# Table of lattice thermal conductivity at 300 K and band gap for crystals of space group I-42m

The following table gathers 9 crystals of space group I-42m, together with their lattice thermal conductivity at 300 K and band gap as calculated at the PBEsol level in VASP 6.6.1. Keep in mind that the mean atomic mass needs no calculation at all: the formula alone determines it.

| crystal | lattice thermal conductivity at 300 K (W/(m K)) | band gap (eV) | mean atomic mass (u) |
|---|---|---|---|
| AlGa2InP4 | 36 | 1.438 | 50.64 |
| NiSi3P4 | 36 | 0.271 | 33.36 |
| TlAgHg2Te4 | 2 | 0.000 | 152.98 |
| MgZn3Te4 | 12 | 1.412 | 91.36 |
| Al3InAs4 | 21 | 1.282 | 61.93 |
| Al2GaInP4 | 27 | 1.530 | 45.30 |
| Al2GaInN4 | 79 | 1.888 | 36.82 |
| CdAg2SnTe4 | 2 | 0.000 | 119.66 |
| ZnCu2GeTe4 | 10 | 0.000 | 96.94 |

As a rule, though not without exceptions, the crystals whose mean atomic mass is higher are those whose lattice thermal conductivity at 300 K is lower. Contrary to this tendency, AlGa2InP4 has a higher mean atomic mass than Al2GaInP4 (50.64 u against 45.30 u), while its lattice thermal conductivity at 300 K is higher (36 W/(m K) against 27 W/(m K)). A mean lattice thermal conductivity at 300 K of 47 W/(m K) is found for the 3 crystals that contain gallium, against 14 W/(m K) for all the others.